This table gives calculated values, not measured ones: the maximum atomic spin moment and gap between filled and empty levels of 16 germanium-doped crystals, obtained with PBE in VASP 6.6.1.

```json
[
  {"crystal": "KSbO3", "crystal structure": "R-3", "defect": "Ge-doped, cell of 40 atoms", "max. spin moment of an atom (μB)": 0.1, "gap between filled and empty levels (eV)": 0.00},
  {"crystal": "BPO4", "crystal structure": "I-4", "defect": "Ge-doped, cell of 30 atoms", "max. spin moment of an atom (μB)": 0.1, "gap between filled and empty levels (eV)": 0.00},
  {"crystal": "In2CS", "crystal structure": "R3m", "defect": "Ge-doped, cell of 28 atoms", "max. spin moment of an atom (μB)": 0.2, "gap between filled and empty levels (eV)": 0.00},
  {"crystal": "Na3BN2", "crystal structure": "P2_1/c", "defect": "Ge-doped, cell of 24 atoms", "max. spin moment of an atom (μB)": 0.2, "gap between filled and empty levels (eV)": 0.00},
  {"crystal": "Al5GaN6", "crystal structure": "R3", "defect": "Ge-doped, cell of 48 atoms", "max. spin moment of an atom (μB)": 0.2, "gap between filled and empty levels (eV)": 0.00},
  {"crystal": "Hf3Si3N8", "crystal structure": "R3", "defect": "Ge-doped, cell of 28 atoms", "max. spin moment of an atom (μB)": 0.2, "gap between filled and empty levels (eV)": 0.16},
  {"crystal": "Mg2PBr", "crystal structure": "R3m", "defect": "Ge-doped, cell of 28 atoms", "max. spin moment of an atom (μB)": 0.2, "gap between filled and empty levels (eV)": 0.00},
  {"crystal": "Mg3P2", "crystal structure": "Ia-3", "defect": "Ge-doped, cell of 40 atoms", "max. spin moment of an atom (μB)": 0.2, "gap between filled and empty levels (eV)": 0.09},
  {"crystal": "ScInO3", "crystal structure": "R32", "defect": "Ge-doped, cell of 40 atoms", "max. spin moment of an atom (μB)": 0.3, "gap between filled and empty levels (eV)": 0.00},
  {"crystal": "BN", "crystal structure": "–", "defect": "Ge-doped, sheet, cell of 32 atoms", "max. spin moment of an atom (μB)": 0.3, "gap between filled and empty levels (eV)": 0.92},
  {"crystal": "NaMgBO3", "crystal structure": "C2/c", "defect": "Ge-doped, cell of 36 atoms", "max. spin moment of an atom (μB)": 0.3, "gap between filled and empty levels (eV)": 0.67},
  {"crystal": "Al3GaO6", "crystal structure": "R-3", "defect": "Ge-doped, cell of 40 atoms", "max. spin moment of an atom (μB)": 0.3, "gap between filled and empty levels (eV)": 0.02},
  {"crystal": "AlBO3", "crystal structure": "R-3c", "defect": "Ge-doped, cell of 40 atoms", "max. spin moment of an atom (μB)": 0.4, "gap between filled and empty levels (eV)": 0.53},
  {"crystal": "AlTlF4", "crystal structure": "I4/mcm", "defect": "Ge-doped, cell of 24 atoms", "max. spin moment of an atom (μB)": 0.4, "gap between filled and empty levels (eV)": 0.25},
  {"crystal": "Cr2SiO4", "crystal structure": "Fddd", "defect": "Ge-doped, cell of 28 atoms", "max. spin moment of an atom (μB)": 3.2, "gap between filled and empty levels (eV)": 1.62},
  {"crystal": "CaMn2O4", "crystal structure": "Fddd", "defect": "Ge-doped, cell of 28 atoms", "max. spin moment of an atom (μB)": 4.3, "gap between filled and empty levels (eV)": 0.49}
]
```

In general, the maximum atomic spin moment rises with the gap between filled and empty levels, although not in every case. Counter to this tendency, the maximum atomic spin moment of Ge-doped Hf3Si3N8 (0.2 μB) is smaller than that of Ge-doped ScInO3 (0.3 μB), even though the gap between filled and empty levels of Ge-doped Hf3Si3N8 is larger (0.16 eV vs 0.00 eV).